## Calculated Debye temperature, elastic constant C33, minimum optical phonon frequency and elastic constant C13 of crystals that contain gold

Listed below are 13 crystals that contain gold, each with its Debye temperature, elastic constant C33, minimum optical phonon frequency and elastic constant C13 as calculated with PET-OMAD-S in UPET.

\begin{tabular}{lrrrrr}
\hline
crystal & structure & elastic Debye temperature (K) & C33 (GPa) & min. optical phonon at Γ (cm⁻¹) & C13 (GPa) \\
\hline
Ti2CuAu & P4mm & 350.91 & 222.13 & 133.74 & 105 \\
TaAu & P4/mmm & 267.25 & 299.91 & 104.55 & 169 \\
GaAuSnS4 & I-4 & 214.05 & 57.46 & 34.46 & 31 \\
Ga3In2AuAs6 & P3m1 & 204.67 & 105.83 & 22.23 & 44 \\
Hf2Au & I4/mmm & 204.64 & 157.95 & 83.53 & 128 \\
AuPdSnSb & P3m1 & 192.81 & 170.01 & 66.09 & 76 \\
SrGa2Au3 & P6/mmm & 191.46 & 158.37 & 25.81 & 74 \\
Cs2AuPBr6 & P4/mmm & 167.01 & 30.09 & -74.05 & 15 \\
InCuAu2 & P3m1 & 165.11 & 182.60 & 51.23 & 111 \\
AuSbTe2 & R3m & 159.02 & 83.84 & 77.27 & 58 \\
InCuAu2Sn & P3m1 & 137.72 & 136.63 & 50.60 & 64 \\
InCuAu2Sb & P3m1 & 119.43 & 130.17 & 43.47 & 68 \\
CsAu4Se3 & P4/mmm & 117.28 & 45.75 & -61.30 & 37 \\
\hline
\end{tabular}

The elastic constant C13 ranges from 15 GPa for Cs2AuPBr6 to 169 GPa for TaAu. In general, a higher elastic constant C33 goes together with a higher elastic constant C13, though not in every case. An exception appears with Ti2CuAu and Hf2Au. Although Ti2CuAu has the higher elastic constant C33 (222.13 GPa against 157.95 GPa), its elastic constant C13 of 105 GPa is lower than the 128 GPa of Hf2Au. In the table of phonon frequencies, negative entries stand for imaginary frequencies, and an imaginary frequency indicates that the structure is not stable in this form.